**Table of maximum atomic spin moment and formation energy for crystals of four elements**

The following table gives the maximum atomic spin moment and formation energy of 14 crystals of four elements. The values are results of PBE calculations carried out in VASP 6.6.1. The mean atomic mass is fixed by the composition and is not an outcome of the calculations.

| crystal | structure | mean atomic mass (u) | max. spin moment of an atom (μB) | formation energy (eV/atom) |
|---|---|---|---|---|
| EuTlSeS | R3m | 117 | 6.28 | -1.227 |
| HfTa2Mn2Ga6 | Pmmn | 97 | 2.27 | -0.233 |
| TiTaNb2Co8 | P3m1 | 74 | 0.83 | -0.212 |
| Fe3NiSbAs7 | Pm | 73 | 0.58 | -0.212 |
| CoNiCuRh | C2 | 71 | 1.87 | 0.093 |
| ZrRuPb2O6 | P4/mmm | 70 | 1.44 | -1.687 |
| Sc2MnMo2Ge3 | Ibam | 69 | 2.52 | -0.397 |
| Zr6Mn8Ni8Ge7 | Fm-3m | 68 | 0.72 | -0.433 |
| MnAlInCo | Imma | 64 | 2.59 | 0.024 |
| ZrAl4Ga4Co4 | I4/mmm | 55 | 0.00 | -0.443 |
| Zr2NbMo3N6 | P3m1 | 54 | 0.50 | -0.777 |
| CrFeCo2P2 | P-62m | 48 | 1.88 | -0.553 |
| Mg2Ti3FeC | Fd-3m | 37 | 2.15 | -0.040 |
| Ca4Mn2In2O11 | P4/mmm | 36 | 2.62 | -2.007 |

The formation energy ranges from -2.007 eV/atom for Ca4Mn2In2O11 to 0.093 eV/atom for CoNiCuRh. The mean atomic mass and the formation energy show no evident connection here. For the 5 crystals that contain cobalt, the mean formation energy comes to -0.218 eV/atom. The remaining crystals average -0.779 eV/atom. CoNiCuRh and ZrRuPb2O6 have almost the same mean atomic mass (71 u and 70 u) but a clearly different formation energy (0.093 eV/atom and -1.687 eV/atom).